### Calculated gap between filled and empty levels and defect formation energy in sulfur vacancies

The table lists gap between filled and empty levels and defect formation energy for 10 sulfur vacancies. All values were calculated with r2SCAN in the unnamed plane-wave code.

```
crystal     crystal structure                                            defect  gap between filled and empty levels (eV)  defect formation energy (eV)
ZnS                       R3m         S vacancy (site 5 of 5), cell of 29 atoms                                     2.452                         2.107
Zn3Be2SeS4                R3m         S vacancy (site 4 of 4), cell of 39 atoms                                     1.246                         4.029
PtSn3SeS7                 R3m         S vacancy (site 3 of 3), cell of 23 atoms                                     0.541                         2.002
La3SO3                    R-3                       S vacancy, cell of 27 atoms                                     0.327                         5.346
Zn7Te4S3                 Imm2         S vacancy (site 2 of 2), cell of 27 atoms                                     1.191                         3.636
Zn2CdTe2S                  Cm                       S vacancy, cell of 35 atoms                                     1.507                         3.239
FeS2                     Pnnm                       S vacancy, cell of 23 atoms                                     0.344                         2.441
Zn3Hg2S5                  R3m         S vacancy (site 3 of 5), cell of 29 atoms                                     0.870                         4.132
TiS3                        –  S vacancy (3-fold site), sheet, cell of 31 atoms                                     0.655                         0.298
Pb3SeS2                  C2/m         S vacancy (site 1 of 3), cell of 35 atoms                                     0.394                         2.625
```

Of the crystals in the table, the S vacancy in La3SO3 has the highest defect formation energy, at 5.346 eV. The lowest defect formation energy belongs to the S vacancy in TiS3, at 0.298 eV. The gap between filled and empty levels does not follow the defect formation energy in any clear way here. Each defect is neutral. Atoms added or removed are taken from or given to the pure elements.